## Calculated density and volume per atom of crystals that contain platinum

For 10 crystals that contain platinum, the density and volume per atom were calculated with PBE using VASP and are given below. The column with the mean atomic mass follows from the formula alone.

```
crystal         structure  mean atomic mass (u)  density (g/cm³)  volume per atom (Å³)
MgPtS3               P4mm                 63.11             3.89                  26.9
PtSiGe3              P3m1                 88.21             6.73                  21.8
In4PtSe            P4/mmm                122.22             7.63                  26.6
PtSiPb3  cubic perovskite                168.95             8.86                  31.7
Al2Pt                P31m                 83.01             8.99                  15.3
PtP               WC type                113.03            11.42                  16.4
ScPt3S               P4mm                132.45            12.14                  18.1
PtAs            rock salt                135.00            12.49                  17.9
PtC             rock salt                103.55            15.39                  11.2
NiPt5               P-3m1                172.35            19.23                  14.9
```

In general, the volume per atom is smaller where the density is higher. PtSiPb3 and PtSiGe3 run against this tendency. The density is 8.86 g/cm³ for PtSiPb3 and 6.73 g/cm³ for PtSiGe3, but the volume per atom of PtSiPb3, 31.7 Å³, is larger than that of PtSiGe3, 21.8 Å³.

Despite a larger volume per atom, PtSiPb3 is denser than PtSiGe3. The reason is the heavier average atom in PtSiPb3: 168.95 u, against 88.21 u. The same holds for ScPt3S relative to Al2Pt: the density is higher for ScPt3S (12.14 g/cm³ vs. 8.99 g/cm³), whereas the volume per atom is larger (18.1 Å³ vs. 15.3 Å³). Density is mean atomic mass over volume per atom, so the heavier atoms of ScPt3S (132.45 u, against 83.01 u for Al2Pt) make it the denser crystal even though each atom takes up more room. For PtSiPb3 and Al2Pt, the density is 8.86 g/cm³ and 8.99 g/cm³, nearly the same, whereas the volume per atom is 31.7 Å³ and 15.3 Å³. PBE usually gives volumes slightly larger than measured, and so densities slightly too low.